Band gap, mean nearest-neighbour distance and formation energy for a set of crystals of space group I4_1/amd

In this example we computed the band gap, mean nearest-neighbour distance and formation energy of 10 crystals of space group I4_1/amd. Every calculation used HSE06 and was run in the unnamed plane-wave code.

| crystal | band gap (eV) | mean nearest-neighbour distance (Å) | formation energy (eV/atom) |
|---|---|---|---|
| LuVO4 | 4.6 | 1.7889 | -3.11 |
| ScVO4 | 4.3 | 1.7644 | -3.02 |
| BiVO4 | 3.9 | 1.8172 | -1.98 |
| MgHfN2 | 1.8 | 2.1944 | -1.54 |
| SrCu2O2 | 3.2 | 1.9615 | -1.44 |
| SrAg2S2 | 3.1 | 2.5057 | -1.03 |
| HfCdN2 | 1.6 | 2.2150 | -0.77 |
| HfCuN2 | 0.0 | 2.1301 | -0.67 |
| Cu2PbO2 | 1.7 | 1.9676 | -0.61 |
| WB | 0.0 | 2.0987 | -0.39 |

Of all the crystals, SrAg2S2 had the largest mean nearest-neighbour distance (2.5057 Å), while ScVO4 had the smallest (1.7644 Å). The mean nearest-neighbour distance and the band gap tended to move in opposite directions. Crystals whose mean nearest-neighbour distance was larger mostly had a band gap that was smaller. The trend breaks for SrAg2S2 and WB. Although the mean nearest-neighbour distance of SrAg2S2 is larger (2.5057 Å, compared with 2.0987 Å for WB), the band gap of SrAg2S2 is larger (3.1 eV, compared with 0.0 eV).